Band gap, lattice parameter c and elastic constant C44 across a set of crystals of space group I-4m2 that contain sulfur

Using the unnamed code with PBE, the band gap, lattice parameter c and elastic constant C44 were calculated for 6 crystals of space group I-4m2 that contain sulfur, and the results are collected in the table below.

| crystal | band gap (eV) | c (Å) | C44 (GPa) |
|---|---|---|---|
| Zn3TeS2 | 1.07 | 16.96 | 36.7 |
| BeCd2Se2S | 1.18 | 17.89 | 29.3 |
| ZnCd2Se2S | 0.77 | 17.97 | 26.8 |
| MgCd2Se2S | 1.27 | 18.06 | 23.0 |
| Cd3TeS2 | 0.50 | 18.34 | 20.7 |
| Hg3TeS2 | 0.00 | 18.51 | 15.6 |

Among these crystals, the elastic constant C44 is highest for Zn3TeS2 (36.7 GPa) and lowest for Hg3TeS2 (15.6 GPa). The order of the crystals by lattice parameter c is the reverse of their order by elastic constant C44 for every crystal in the table. The series Zn3TeS2 36.7 GPa, Cd3TeS2 20.7 GPa, Hg3TeS2 15.6 GPa changes only one element, which moves down a group of the periodic table. The elastic constant C44 decreases at each step.

The calculations describe the crystals as they would be, but they do not show whether all of them can be made. Some exist only on paper.